Crystals that contain tellurium: band gaps

I calculated the band gaps of 6 crystals that contain tellurium with WC in GPAW 26.7.0, and the results are in the table below. Before these calculations, the structures had been relaxed with r2SCAN. I added the mean atomic mass for comparison. It comes from the formula, not from the calculations.

| crystal | mean atomic mass (u) | band gap (eV) |
|---|---|---|
| ZnCdTe2 (P3m1) | 108 | 0.6 |
| AlGaCdTe2S2 (C2) | 75 | 1.2 |
| Ta4InTe4Se4 (F-43m) | 128 | 0.0 |
| Cd3Te2Se (Imm2) | 112 | 0.4 |
| Cu2HgSiTe3Se (Cm) | 102 | 0.0 |
| AlInCdTe2S2 (C2) | 82 | 1.1 |

For the 3 crystals that contain selenium, the average band gap is 0.1 eV. For all the others it is 1.0 eV. On the whole, the band gap tends to be smaller where the mean atomic mass is higher. Compare Cd3Te2Se and Cu2HgSiTe3Se: the mean atomic mass is higher for Cd3Te2Se (112 u, against 102 u), but the band gap is larger (0.4 eV, against 0.0 eV).